We start with 7 crystals of space group I4/m. Their minimum direct gap and formation energy were calculated with PBE in the unnamed plane-wave code, and the table shows the results. The mean atomic mass, by contrast, is not a result of the calculations. It can be found from the formula.

```
crystal	minimum direct gap (eV)	mean atomic mass (u)	formation energy (eV/atom)
Mg2ZrTiO6	2.557	28	-2.717
Ca2ZrTiO6	2.888	32	-3.170
Sr2ZrTiO6	2.663	41	-3.202
Sr2TiSnO6	2.876	44	-2.659
Ca2ZrHfO6	3.926	45	-3.254
Sr2ZrHfO6	3.929	54	-3.301
Tl2Te5	0.255	150	-0.033
```

Of all the crystals in the table, Sr2ZrHfO6 has the largest minimum direct gap, at 3.929 eV, and Tl2Te5 the smallest minimum direct gap, at 0.255 eV. Crystals with a higher formation energy tend to have a smaller minimum direct gap, although the trend is not strict. Ca2ZrTiO6 and Sr2ZrTiO6 are an example that does not fit. Although the formation energy of Ca2ZrTiO6 is higher (-3.170 eV/atom, versus -3.202 eV/atom for Sr2ZrTiO6), its minimum direct gap is larger (2.888 eV, versus 2.663 eV). Compare Mg2ZrTiO6 2.557 eV, Ca2ZrTiO6 2.888 eV, Sr2ZrTiO6 2.663 eV. These crystals differ in one element only, taken from successive periods of the same group, yet the minimum direct gap does not move steadily one way.